I ran SevenNet-l3i5 calculations in SevenNet 0.13.0 for 15 crystals that contain cobalt and collected their maximum zone-centre phonon frequency without LO shift and elastic constant C11 in the table below.

```json
[
  {"crystal": "CoCuPt2", "structure": "I-4m2", "max. phonon at Γ, no LO shift (cm⁻¹)": 191.5, "C11 (GPa)": 248},
  {"crystal": "InCoAu", "structure": "P6_3/mmc", "max. phonon at Γ, no LO shift (cm⁻¹)": 192.5, "C11 (GPa)": 153},
  {"crystal": "TaCo2Ru", "structure": "P4/mmm", "max. phonon at Γ, no LO shift (cm⁻¹)": 222.4, "C11 (GPa)": 316},
  {"crystal": "TaVCo6", "structure": "P-6m2", "max. phonon at Γ, no LO shift (cm⁻¹)": 290.2, "C11 (GPa)": 346},
  {"crystal": "CoPtSi", "structure": "half-Heusler", "max. phonon at Γ, no LO shift (cm⁻¹)": 310.9, "C11 (GPa)": 267},
  {"crystal": "ZrCoP", "structure": "P-62m", "max. phonon at Γ, no LO shift (cm⁻¹)": 323.2, "C11 (GPa)": 207},
  {"crystal": "CoPtSi", "structure": "P6_3/mmc", "max. phonon at Γ, no LO shift (cm⁻¹)": 369.4, "C11 (GPa)": 361},
  {"crystal": "TiCo4Mo", "structure": "P-6m2", "max. phonon at Γ, no LO shift (cm⁻¹)": 389.0, "C11 (GPa)": 336},
  {"crystal": "Co3IrSi4", "structure": "R3", "max. phonon at Γ, no LO shift (cm⁻¹)": 389.6, "C11 (GPa)": 319},
  {"crystal": "Co3NiSi3Ge", "structure": "R3", "max. phonon at Γ, no LO shift (cm⁻¹)": 393.0, "C11 (GPa)": 295},
  {"crystal": "CoWSi4", "structure": "P4/mmm", "max. phonon at Γ, no LO shift (cm⁻¹)": 396.3, "C11 (GPa)": 186},
  {"crystal": "Co3IrSi3Ge", "structure": "R3", "max. phonon at Γ, no LO shift (cm⁻¹)": 401.2, "C11 (GPa)": 237},
  {"crystal": "Co2Ni3Si10", "structure": "R-3m", "max. phonon at Γ, no LO shift (cm⁻¹)": 406.7, "C11 (GPa)": 211},
  {"crystal": "Co2RuSi6", "structure": "P-3m1", "max. phonon at Γ, no LO shift (cm⁻¹)": 430.2, "C11 (GPa)": 188},
  {"crystal": "InCoO3", "structure": "cubic perovskite", "max. phonon at Γ, no LO shift (cm⁻¹)": 631.0, "C11 (GPa)": 333}
]
```

Set side by side, the elastic constants C11 and maximum zone-centre phonon frequencies without LO shift of these crystals show no clear pattern.